In this table you will find 12 crystals of space group C2/m. I computed their transverse speed of sound, mean nearest-neighbour distance and minimum optical phonon frequency with SevenNet-0, running SevenNet.

| crystal | transverse speed of sound (km/s) | mean nearest-neighbour distance (Å) | min. optical phonon at Γ (cm⁻¹) |
|---|---|---|---|
| Zn4Te2SeS | 1.9 | 2.699 | -115.2 |
| Y3Ga2Ir2Sb2 | 1.6 | 2.705 | 21.4 |
| TiCu | 1.8 | 2.485 | 25.6 |
| Ta5MoC6 | 2.9 | 2.211 | 47.0 |
| ReW7 | 1.4 | 2.734 | 56.6 |
| Ca2YRuO6 | 3.4 | 2.084 | 68.9 |
| SnPb2O6 | 2.1 | 2.124 | 77.0 |
| Fe3Ni4 | 2.1 | 2.413 | 85.3 |
| ScGaO3 | 3.7 | 1.907 | 88.5 |
| Zr3Hf2O10 | 3.5 | 2.205 | 92.9 |
| VMoSi4 | 3.6 | 2.578 | 101.9 |
| Al4SnO8 | 4.3 | 1.838 | 129.3 |

As a rough rule, the higher the transverse speed of sound, the higher the minimum optical phonon frequency, with some exceptions. I would point to Zn4Te2SeS and ReW7 as a case that goes against this. Although Zn4Te2SeS has the higher transverse speed of sound (1.9 km/s, compared with 1.4 km/s), its minimum optical phonon frequency (-115.2 cm⁻¹) is lower than that of ReW7 (56.6 cm⁻¹).

If you see a negative value among these phonon frequencies, read it as imaginary. Such a mode shows that the crystal is not stable in this form. Keep in mind that some of these crystals exist only on paper, and calculations like these do not show which of them can be made.